The following table lists 14 crystals that contain phosphorus together with their formation energy, density and mean nearest-neighbour distance, values that were obtained from RPBE calculations carried out in GPAW 26.7.0. The mean atomic mass requires no calculation, since it is fixed by the chemical formula alone.

| crystal | structure | formation energy (eV/atom) | density (g/cm³) | mean atomic mass (u) | mean nearest-neighbour distance (Å) |
|---|---|---|---|---|---|
| InP | rock salt | 0.023 | 5.6 | 72.90 | 2.7891 |
| LaTaP2Cl2 | R-3m | -0.619 | 5.2 | 75.45 | 2.6296 |
| GaP | rock salt | 0.003 | 4.7 | 50.35 | 2.6061 |
| InP | wurtzite | -0.261 | 4.5 | 72.90 | 2.5986 |
| GaP | Pa-3 | -0.233 | 4.2 | 50.35 | 2.3702 |
| AlGa2SbP2 | P3m1 | -0.323 | 4.0 | 58.36 | 2.4636 |
| SrCdPCl | Pmm2 | -0.956 | 3.8 | 66.61 | 2.7068 |
| Al2InSbP2 | I-4m2 | -0.320 | 3.7 | 58.75 | 2.5145 |
| CaCdPCl | Pmm2 | -0.956 | 3.5 | 54.73 | 2.6418 |
| AlGa2BP4 | Pm | -0.298 | 3.3 | 37.64 | 2.2078 |
| ScAlGaBP4 | Pm | -0.409 | 2.9 | 34.55 | 2.2321 |
| ScAlGaBP4 | P1 | -0.396 | 2.9 | 34.55 | 2.2268 |
| Sc2AlBP4 | Pm | -0.570 | 2.6 | 31.45 | 2.2527 |
| Al5GaP6 | Pmm2 | -0.594 | 2.5 | 32.54 | 2.4020 |

The highest density in the table is found for InP (rock salt), namely 5.6 g/cm³, and the lowest for Al5GaP6, namely 2.5 g/cm³. Looking across the table, the density is mostly higher where the mean atomic mass is higher, even if this does not hold for every pair of crystals. SrCdPCl runs against this tendency: its mean atomic mass of 66.61 u is higher than that of GaP (rock salt) (50.35 u), yet its density, 3.8 g/cm³, is lower than the 4.7 g/cm³ found for GaP (rock salt). Since density is the mean atomic mass divided by the volume per atom, the larger room taken by each atom in SrCdPCl, 28.98 Å³ against 17.70 Å³ for GaP (rock salt), makes it the less dense of the two despite its heavier atoms. For the 7 crystals that contain aluminium, the density averages 3.1 g/cm³, whereas for the remaining crystals it averages 4.5 g/cm³.